# Maximum atomic spin moment and gap between filled and empty levels for a set of niobium-doped crystals

This table covers 7 niobium-doped crystals. For each, it gives the maximum atomic spin moment and gap between filled and empty levels, calculated with HSE06 in VASP. Structural relaxation was done separately, with r2SCAN.

| crystal | crystal structure | defect | max. spin moment of an atom (μB) | gap between filled and empty levels (eV) |
|---|---|---|---|---|
| ZnS | wurtzite | Nb-doped, cell of 36 atoms | 1.9 | 0.4 |
| SiN2 | Pa-3 | Nb-doped, cell of 48 atoms | 0.8 | 1.8 |
| Sr3Sn2O7 | Cmcm | Nb-doped, cell of 24 atoms | 0.8 | 0.3 |
| Zr3SiO8 | Cmmm | Nb-doped, cell of 24 atoms | 0.8 | 2.1 |
| Sn4Se3S5 | R3m | Nb-doped, cell of 24 atoms | 0.7 | 0.3 |
| TiSiO4 | F-43m | Nb-doped, cell of 24 atoms | 0.7 | 0.0 |
| Si | diamond | Nb-doped, cell of 32 atoms | 0.6 | 0.0 |

A trend links the two properties. When the gap between filled and empty levels is larger, the maximum atomic spin moment is usually larger as well. An exception is Nb-doped Zr3SiO8. Its gap between filled and empty levels of 2.1 eV is larger than the 0.4 eV of Nb-doped ZnS. Its maximum atomic spin moment of 0.8 μB is smaller than the 1.9 μB of Nb-doped ZnS.